Each row below is one of 15 point defects in crystals that contain indium, with its change in volume per atom and distance to the site's neighbours as calculated by UPET using PET-OMat-S.

<table>
<tr><th>crystal</th><th>crystal structure</th><th>defect</th><th>change in volume (%)</th><th>mean distance to neighbours (Å)</th></tr>
<tr><td>MgAlInO4</td><td>R3m</td><td>Zn-doped, cell of 28 atoms</td><td>0.20</td><td>1.9964</td></tr>
<tr><td>Ga3InSbAs3</td><td>Cm</td><td>5.56% C</td><td>-2.70</td><td>2.1271</td></tr>
<tr><td>YGa4InN6</td><td>Cm</td><td>5.56% C</td><td>0.47</td><td>2.1403</td></tr>
<tr><td>VInO3</td><td>R32</td><td>16.7% F</td><td>3.93</td><td>2.1593</td></tr>
<tr><td>InN</td><td>wurtzite</td><td>25% Pb</td><td>6.10</td><td>2.3056</td></tr>
<tr><td>In2CdS4</td><td>Ama2</td><td>Ge-doped, cell of 28 atoms</td><td>-1.56</td><td>2.3091</td></tr>
<tr><td>In2AsP</td><td>R3m</td><td>Si-doped, cell of 28 atoms</td><td>-1.99</td><td>2.3896</td></tr>
<tr><td>Y4AlInN6</td><td>P3m1</td><td>16.7% C</td><td>1.76</td><td>2.4353</td></tr>
<tr><td>AlInP2</td><td>P-4m2</td><td>12.5% Pb</td><td>0.78</td><td>2.6523</td></tr>
<tr><td>GaIn3P4</td><td>Pmm2</td><td>Pb-doped, +1.5% biaxial strain in the (001) plane, cell of 32 atoms</td><td>0.67</td><td>2.6705</td></tr>
<tr><td>Al3InSb3As</td><td>R3m</td><td>Hg-doped, cell of 32 atoms</td><td>-0.49</td><td>2.7825</td></tr>
<tr><td>BaIn9Ir2</td><td>P6/mmm</td><td>Ru-doped, cell of 24 atoms</td><td>-0.36</td><td>2.8087</td></tr>
<tr><td>Zr3HfIn6Au6</td><td>I-42m</td><td>8.33% Sn</td><td>0.10</td><td>3.1014</td></tr>
<tr><td>Zr2InC</td><td>P6_3/mmc</td><td>25% Mg, −3% biaxial strain in the (0001) plane</td><td>1.04</td><td>3.2659</td></tr>
<tr><td>Ac3In</td><td>P6_3/mmc</td><td>Hf-doped, cell of 24 atoms</td><td>-2.32</td><td>3.6624</td></tr>
</table>

Knowing the change in volume per atom of a crystal here tells you little about its distance to the site's neighbours. Among the crystals in the table, Hf-doped Ac3In has the largest distance to the site's neighbours at 3.6624 Å, and Zn-doped MgAlInO4 has the smallest at 1.9964 Å.